### Lanthanum-doped crystals: distance to the site's neighbours and change in volume per atom

Calculations with r2SCAN, performed in the unnamed code, provide the distance to the site's neighbours and change in volume per atom of 6 lanthanum-doped crystals, which are shown in the table.

| crystal | crystal structure | defect | mean distance to neighbours (Å) | change in volume (%) |
|---|---|---|---|---|
| BaB6 | Pm-3m | La-doped, cell of 56 atoms | 3.112 | −1.2 |
| Nb | bcc | La-doped, cell of 32 atoms | 2.955 | 1.4 |
| SrCaO4 | C2 | La-doped, cell of 54 atoms | 2.483 | 1.5 |
| W | bcc | La-doped, cell of 32 atoms | 2.798 | 1.6 |
| NbN | WC type | La-doped, cell of 36 atoms | 2.413 | 3.0 |
| TiN | rock salt | La-doped, cell of 54 atoms | 2.341 | 3.4 |

In this set, La-doped BaB6 stands at the top in distance to the site's neighbours, with 3.112 Å, and La-doped TiN at the bottom, with 2.341 Å. As a rule, though not without exceptions, the crystals whose distance to the site's neighbours is larger are those whose change in volume per atom is smaller. The comparison of La-doped W with La-doped SrCaO4 runs against this pattern. Although La-doped W has a larger distance to the site's neighbours (2.798 Å versus 2.483 Å), its change in volume per atom of 1.6 % is larger than that of La-doped SrCaO4 (1.5 %).